Calculations with rev-vdW-DF2 in CP2K were carried out for 6 crystals that contain germanium. The resulting mean nearest-neighbour distances are summarized in the table. Unlike the other quantities, the mean atomic mass was not calculated but derived from the formula.

```
crystal             mean atomic mass (u)  mean nearest-neighbour distance (Å)
GeBi2Sb2Te7 (P3m1)                 135.6                               3.0892
Sc2Ge2Te5 (P-3m1)                   97.0                               2.9387
Sc2GeTe4 (I-4m2)                    96.1                               2.8999
InGe4Bi3Te10 (Pm)                  128.2                               2.8801
Ge2SnSb2Se6 (R3m)                   89.2                               2.7898
ZrTiGe2 (Amm2)                      71.1                               2.6722
```

The mean nearest-neighbour distance is largest for GeBi2Sb2Te7 (3.0892 Å) and smallest for ZrTiGe2 (2.6722 Å). A broad positive relation between mean atomic mass and mean nearest-neighbour distance is seen: the crystals with a higher mean atomic mass mostly show a larger mean nearest-neighbour distance. The tendency does not hold for InGe4Bi3Te10 and Sc2Ge2Te5. With a mean atomic mass of 128.2 u, InGe4Bi3Te10 exceeds Sc2Ge2Te5 (97.0 u), but its mean nearest-neighbour distance, 2.8801 Å, is smaller than that of Sc2Ge2Te5, 2.9387 Å.

Calculations of this kind do not show whether all of these crystals can be made, and some of them exist only on paper.